# Formation energy, maximum atomic spin moment and mean nearest-neighbour distance for a set of crystals that contain iron

This table lists the formation energy, maximum atomic spin moment and mean nearest-neighbour distance of 12 crystals that contain iron, which I calculated with r2SCAN in VASP 6.6.1. Unlike the other columns, the mean atomic mass needs no calculation beyond the formula.

```json
[
  {"crystal": "FePdTe2 (P-3m1)", "mean atomic mass (u)": 104, "formation energy (eV/atom)": -0.1250, "max. spin moment of an atom (μB)": 3.07, "mean nearest-neighbour distance (Å)": 2.773},
  {"crystal": "Mg2FeBr6 (Fm-3m)", "mean atomic mass (u)": 65, "formation energy (eV/atom)": -0.7478, "max. spin moment of an atom (μB)": 3.78, "mean nearest-neighbour distance (Å)": 2.714},
  {"crystal": "FeCo2Pb (Heusler)", "mean atomic mass (u)": 95, "formation energy (eV/atom)": 0.2648, "max. spin moment of an atom (μB)": 3.16, "mean nearest-neighbour distance (Å)": 2.632},
  {"crystal": "Fe3As (Cu3Au type)", "mean atomic mass (u)": 61, "formation energy (eV/atom)": -0.0697, "max. spin moment of an atom (μB)": 2.87, "mean nearest-neighbour distance (Å)": 2.621},
  {"crystal": "Fe3CoNi6Pt2 (Pm)", "mean atomic mass (u)": 81, "formation energy (eV/atom)": -0.1406, "max. spin moment of an atom (μB)": 3.14, "mean nearest-neighbour distance (Å)": 2.508},
  {"crystal": "Fe2CoNi4Pd (P4/mmm)", "mean atomic mass (u)": 64, "formation energy (eV/atom)": -0.0974, "max. spin moment of an atom (μB)": 3.17, "mean nearest-neighbour distance (Å)": 2.503},
  {"crystal": "Fe5Ni4 (I4/mmm)", "mean atomic mass (u)": 57, "formation energy (eV/atom)": -0.0275, "max. spin moment of an atom (μB)": 2.90, "mean nearest-neighbour distance (Å)": 2.470},
  {"crystal": "FeCo (CsCl type)", "mean atomic mass (u)": 57, "formation energy (eV/atom)": -0.2285, "max. spin moment of an atom (μB)": 3.04, "mean nearest-neighbour distance (Å)": 2.457},
  {"crystal": "FeCoNiPt (P4mm)", "mean atomic mass (u)": 92, "formation energy (eV/atom)": -0.0913, "max. spin moment of an atom (μB)": 3.21, "mean nearest-neighbour distance (Å)": 2.429},
  {"crystal": "CdFe6Si (R-3m)", "mean atomic mass (u)": 59, "formation energy (eV/atom)": 0.0827, "max. spin moment of an atom (μB)": 2.64, "mean nearest-neighbour distance (Å)": 2.395},
  {"crystal": "V4FeS8 (F-43m)", "mean atomic mass (u)": 40, "formation energy (eV/atom)": -1.0609, "max. spin moment of an atom (μB)": 3.44, "mean nearest-neighbour distance (Å)": 2.301},
  {"crystal": "MnFeO3 (R3c)", "mean atomic mass (u)": 32, "formation energy (eV/atom)": -1.8058, "max. spin moment of an atom (μB)": 4.06, "mean nearest-neighbour distance (Å)": 1.969}
]
```

I see a tendency for crystals with a higher formation energy to have a smaller maximum atomic spin moment, with some exceptions. Compare FeCoNiPt with FeCo. With −0.0913 eV/atom against −0.2285 eV/atom, FeCoNiPt has a higher formation energy, yet its maximum atomic spin moment of 3.21 μB is larger than the 3.04 μB of FeCo. Of all the crystals here, MnFeO3 has the largest maximum atomic spin moment (4.06 μB) and CdFe6Si the smallest maximum atomic spin moment (2.64 μB).